This table holds calculated values for 10 crystals that contain antimony. It gives their band gap and effective electron mass. WC in FLEUR MaX-R8.1 was used. All structures had been relaxed with PBEsol first. That is a different method from the one used here.

| crystal | band gap (eV) | electron mass (mₑ) |
|---|---|---|
| Sr2BiSbO6 (C2/m) | 2.018 | 0.445 |
| AlGa2Sb2P (I-4m2) | 0.422 | 0.176 |
| CaMg2Sb2 (P-3m1) | 0.712 | 0.296 |
| AlSb (zinc blende) | 1.132 | 0.328 |
| Na3Sb (P6_3/mmc) | 0.441 | 0.067 |
| NaLi2Sb (P6_3mc) | 0.802 | 0.342 |
| Li3Sb (P6_3/mmc) | 0.422 | 0.277 |
| K3Sb (P6_3/mmc) | 0.445 | 0.115 |
| B2SbAs (R3m) | 0.606 | 0.304 |
| NaLi2Sb (Heusler) | 0.720 | 0.268 |

The band gap and the effective electron mass tend to rise together. A larger band gap mostly goes with a larger effective electron mass. K3Sb is an exception. Its band gap is larger than that of Li3Sb (0.445 eV against 0.422 eV). But its effective electron mass is smaller: 0.115 mₑ against 0.277 mₑ.